Given: the mean nearest-neighbour distance, formation energy and density of 13 crystals that contain gold, as calculated with r2SCAN in VASP 6.6.1. The mean atomic mass needs no calculation of the crystal. The formula gives it.

```
crystal,structure,mean nearest-neighbour distance (Å),formation energy (eV/atom),mean atomic mass (u),density (g/cm³)
LiAu2F6,P321,1.992,-1.43,57.21,6.660
VAu3O4,I-42m,1.959,-0.70,88.23,9.485
MgAlAu2,P6_3/mmc,2.693,-0.54,111.31,10.374
Ag2AuSn3,P6_3/mmc,2.823,0.00,128.14,9.216
InAuPd2,P4_2/mmc,2.785,-0.41,131.16,12.948
CuAg2Au3Sn2,Pn-3m,2.886,0.03,138.45,12.426
InCuAu2,Pmmm,2.849,-0.10,143.08,13.949
In4Au4SnSb3,Amm2,2.863,-0.12,144.26,9.569
InAuSb,Amm2,2.847,-0.10,144.52,9.542
CuAuBiSb,P3m1,2.714,0.02,147.81,10.940
CdAu,CsCl type,2.910,-0.20,154.69,13.548
InAu6Bi5,R32,2.864,-0.06,195.13,12.855
Au3Pb,Fm-3m,2.983,0.04,199.53,16.221
```

As a tendency, the mean atomic mass is higher where the mean nearest-neighbour distance is larger. An exception: CuAg2Au3Sn2 has a larger mean nearest-neighbour distance than CuAuBiSb (2.886 Å against 2.714 Å), and still its mean atomic mass of 138.45 u is lower than that of CuAuBiSb, 147.81 u. Of these, Au3Pb has the largest mean nearest-neighbour distance (2.983 Å) and VAu3O4 the smallest mean nearest-neighbour distance (1.959 Å).